### Point defects in crystals that contain sulfur, calculated maximum gap near the Fermi level and maximum shift of a host atom

This table holds calculated values of the maximum gap near the Fermi level and maximum shift of a host atom for 10 point defects in crystals that contain sulfur. All calculations used r2SCAN+D3(BJ) and were run in the unnamed code.

```
crystal,crystal structure,defect,max. gap near the Fermi level (eV),max. shift of a host atom (Å)
Hf5Se9S,P3m1,"O interstitial, cell of 46 atoms",0.463,2.59
Mo2SBr2,Cmcm,"S interstitial, cell of 31 atoms",1.220,1.54
TiSnS4,P-3m1,"Ti vacancy, cell of 23 atoms",1.263,0.80
Sn2SeS3,P-3m1,"S vacancy, cell of 35 atoms",0.717,0.58
Zr2SeS3,P3m1,"S vacancy (site 3 of 3), cell of 53 atoms",1.240,0.31
Al3Ga5Se4S4,P3m1,"Ga-on-S antisite (site 2 of 4), cell of 48 atoms",0.239,0.27
Mo2SeS3,Pm,"Mo vacancy (next to 4 S and 2 Se), cell of 35 atoms",0.551,0.15
GaIn3Se3S,P3m1,"S-on-Se antisite (site 3 of 3), cell of 32 atoms",0.945,0.03
WMoSe2S2,Pm,"S-on-Se antisite (site 4 of 4), cell of 24 atoms",0.882,0.03
WMo2S6,–,"Mo-on-W antisite, sheet, cell of 36 atoms",1.725,0.01
```

We see no clear connection between the maximum gap near the Fermi level and the maximum shift of a host atom among these crystals. The mean maximum gap near the Fermi level is 0.720 eV among the 7 crystals that contain selenium and 1.403 eV among all others.